**Point defects in crystals that contain silicon and their distance to the site's neighbours and change in volume per atom**

Listed here are 9 point defects in crystals that contain silicon with their distance to the site's neighbours and change in volume per atom. The values come from calculations with GFN1-xTB, run in tblite 0.8.0.

<table>
<tr><th>crystal</th><th>crystal structure</th><th>defect</th><th>mean distance to neighbours (Å)</th><th>change in volume (%)</th></tr>
<tr><td>Si4Ge2SnC3</td><td>Cm</td><td>11.1% B</td><td>1.99</td><td>1.112</td></tr>
<tr><td>Si</td><td>P6_3/mmc</td><td>Ge-doped, −1.5% biaxial strain in the (0001) plane, cell of 36 atoms</td><td>2.45</td><td>0.171</td></tr>
<tr><td>Si7Ge3Sn2</td><td>P3m1</td><td>P-doped, cell of 36 atoms</td><td>2.47</td><td>−0.660</td></tr>
<tr><td>Si5Ge3</td><td>R3m</td><td>Al-doped, cell of 32 atoms</td><td>2.48</td><td>1.156</td></tr>
<tr><td>SiGe</td><td>R3m</td><td>Ga-doped, +0.5% biaxial strain in the (0001) plane, cell of 32 atoms</td><td>2.49</td><td>0.549</td></tr>
<tr><td>Si3Sn</td><td>P-4m2</td><td>Ga-doped, +1.6% biaxial strain in the (001) plane, cell of 32 atoms</td><td>2.52</td><td>0.645</td></tr>
<tr><td>Si3Ge</td><td>R3m</td><td>25% As, +4.5% biaxial strain in the (0001) plane</td><td>2.53</td><td>−1.462</td></tr>
<tr><td>Si2GeSn</td><td>Pm</td><td>25% Pb, +1.5% biaxial strain in the (010) plane</td><td>2.70</td><td>0.706</td></tr>
<tr><td>Si4Ge7Sn</td><td>P3m1</td><td>Bi-doped, cell of 36 atoms</td><td>2.78</td><td>1.510</td></tr>
</table>

The change in volume per atom ranges from −1.462 % for Si3Ge with 25% As to 1.510 % for Bi-doped Si4Ge7Sn. No clear relation between distance to the site's neighbours and change in volume per atom appears in this table.